Net spin moments per atom in crystals that contain nitrogen, computed values

We ran PBEsol calculations in FLEUR for 20 crystals that contain nitrogen. The table shows the resulting net spin moments per atom. Before these calculations, the structures were relaxed with a different method, PBE. The column with mean atomic mass is not a result of the calculations. It follows directly from the formula.

| crystal | structure | mean atomic mass (u) | net moment per atom (μB) |
|---|---|---|---|
| Mn3GaN | Pm-3m | 49.71 | 0.60 |
| GaFe3N | Pm-3m | 50.25 | 1.01 |
| Hf4TiCrN6 | Cmmm | 74.82 | 0.23 |
| CrW2N3 | P-6m2 | 76.95 | 0.29 |
| CrN | rock salt | 33.00 | 1.17 |
| Mn2BrN | R-3m | 50.95 | 1.37 |
| Ti4CrWN6 | C2/m | 42.61 | 0.18 |
| VWN2 | P4/mmm | 65.70 | 0.18 |
| MnMo3N4 | P2/m | 49.85 | 0.16 |
| RbMnCuN2 | P-4m2 | 46.39 | 0.59 |
| ZrTiCr2N4 | P4/mmm | 37.39 | 0.67 |
| HfCr2CN2 | P3m1 | 53.75 | 0.74 |
| VN | rock salt | 32.47 | 0.00 |
| Hf4VCN4 | R3m | 83.29 | 0.00 |
| Mn9AgIr2N3 | P-3m1 | 68.58 | 1.81 |
| Mn3AgN | P-4m2 | 57.34 | 0.00 |
| TiVCrN3 | P3m1 | 32.14 | 0.39 |
| ZrCrN2 | P4/mmm | 42.81 | 0.73 |
| Mn2NCl | R-3m | 39.83 | 1.38 |
| Ti2CrN3 | Immm | 31.63 | 0.32 |

The mean net spin moment per atom is 0.14 μB for the 4 crystals that contain vanadium. It is 0.70 μB for the remaining crystals. The net spin moment per atom does not tell you much about the mean atomic mass here. We see no clear trend.